**Calculated basal-plane product of resistivity and mean free path, volume per atom and minimum optical phonon frequency for crystals that contain aluminium**

For 7 crystals that contain aluminium I calculated the basal-plane product of resistivity and mean free path, volume per atom and minimum optical phonon frequency with PBEsol, using VASP 6.6.1, and collected the results below.

| crystal | basal-plane product of resistivity and mean free path (×10⁻¹⁶ Ω m²) | volume per atom (Å³) | min. optical phonon at Γ (cm⁻¹) |
|---|---|---|---|
| AlRh2Ir (P4/mmm) | 6.305 | 13.581 | 123 |
| NbAlRh2 (P4/mmm) | 8.231 | 14.222 | 135 |
| NbAl2Ru3 (P4/mmm) | 13.344 | 14.016 | 100 |
| CaAl2Ga2 (P-3m1) | 11.489 | 21.920 | 101 |
| Al2CuRu3 (P-3m1) | 7.019 | 12.953 | 132 |
| AlCu2Ag (P-3m1) | 8.696 | 13.734 | 73 |
| AlTc2 (I4/mmm) | 9.595 | 13.748 | 269 |

On the whole, volume per atom goes up with basal-plane product of resistivity and mean free path: where the basal-plane product of resistivity and mean free path is larger, the volume per atom tends to be larger too. Compare AlTc2 and NbAlRh2: AlTc2 has a basal-plane product of resistivity and mean free path of 9.595 ×10⁻¹⁶ Ω m² and NbAlRh2 one of 8.231 ×10⁻¹⁶ Ω m², so AlTc2 has the larger basal-plane product of resistivity and mean free path. Its volume per atom is smaller, though: 13.748 Å³ for AlTc2, 14.222 Å³ for NbAlRh2. The largest basal-plane product of resistivity and mean free path belongs to NbAl2Ru3 (13.344 ×10⁻¹⁶ Ω m²), the smallest to AlRh2Ir (6.305 ×10⁻¹⁶ Ω m²).